### Calculated minimum direct gaps of crystals of space group Pmm2

This table summarizes minimum direct gaps of 7 crystals of space group Pmm2, as computed at the rev-vdW-DF2 level with Quantum ESPRESSO. The formula alone determines the mean atomic mass listed in the table.

| crystal | mean atomic mass (u) | minimum direct gap (eV) |
|---|---|---|
| TaInPb2O6 | 80.62 | 2.71 |
| Sn4TeSeS2 | 93.19 | 0.40 |
| W3MoTe8 | 139.02 | 0.78 |
| Mg2CdSnS4 | 51.00 | 0.28 |
| VInPb2O6 | 67.62 | 1.35 |
| NbInPb2O6 | 71.81 | 2.48 |
| TiPbSO2 | 63.83 | 1.15 |

The largest minimum direct gap in the table belongs to TaInPb2O6 (2.71 eV), the smallest to Mg2CdSnS4 (0.28 eV). We see no systematic dependence of minimum direct gap on mean atomic mass here.

No conclusion on whether these crystals can be made follows from the calculations, and some have never been made.